## Density, formation energy and mean nearest-neighbour distance for crystals of space group I4/mcm

Here are density, formation energy and mean nearest-neighbour distance for 11 crystals of space group I4/mcm. The calculations used SevenNet-0 and were carried out in SevenNet.

```json
[
  {"crystal": "LaAlO3", "density (g/cm³)": 6.38, "formation energy (eV/atom)": -3.344, "mean nearest-neighbour distance (Å)": 2.0423},
  {"crystal": "Na2Li", "density (g/cm³)": 0.90, "formation energy (eV/atom)": 0.051, "mean nearest-neighbour distance (Å)": 3.2662},
  {"crystal": "Cs3ZnBr5", "density (g/cm³)": 3.81, "formation energy (eV/atom)": -1.664, "mean nearest-neighbour distance (Å)": 3.0141},
  {"crystal": "Na2Au", "density (g/cm³)": 5.18, "formation energy (eV/atom)": -0.290, "mean nearest-neighbour distance (Å)": 2.9981},
  {"crystal": "Hf2Co", "density (g/cm³)": 12.88, "formation energy (eV/atom)": -0.336, "mean nearest-neighbour distance (Å)": 2.6963},
  {"crystal": "ScAlO3", "density (g/cm³)": 4.10, "formation energy (eV/atom)": -3.120, "mean nearest-neighbour distance (Å)": 1.9312},
  {"crystal": "YAlO3", "density (g/cm³)": 5.26, "formation energy (eV/atom)": -3.304, "mean nearest-neighbour distance (Å)": 1.9831},
  {"crystal": "Ba3TiO5", "density (g/cm³)": 5.42, "formation energy (eV/atom)": -2.947, "mean nearest-neighbour distance (Å)": 2.2434},
  {"crystal": "Ta2Be", "density (g/cm³)": 13.62, "formation energy (eV/atom)": -0.188, "mean nearest-neighbour distance (Å)": 2.5228},
  {"crystal": "Pd3Ge", "density (g/cm³)": 10.56, "formation energy (eV/atom)": -0.430, "mean nearest-neighbour distance (Å)": 2.5754},
  {"crystal": "V2Co", "density (g/cm³)": 7.01, "formation energy (eV/atom)": -0.095, "mean nearest-neighbour distance (Å)": 2.4057}
]
```

The mean nearest-neighbour distance ranges from 1.9312 Å for ScAlO3 to 3.2662 Å for Na2Li. The mean nearest-neighbour distances mostly follow the formation energies. A crystal with a higher formation energy usually has a larger mean nearest-neighbour distance. V2Co and Cs3ZnBr5 are one exception to this. The formation energy of V2Co is higher (-0.095 eV/atom against -1.664 eV/atom). Its mean nearest-neighbour distance is smaller (2.4057 Å against 3.0141 Å).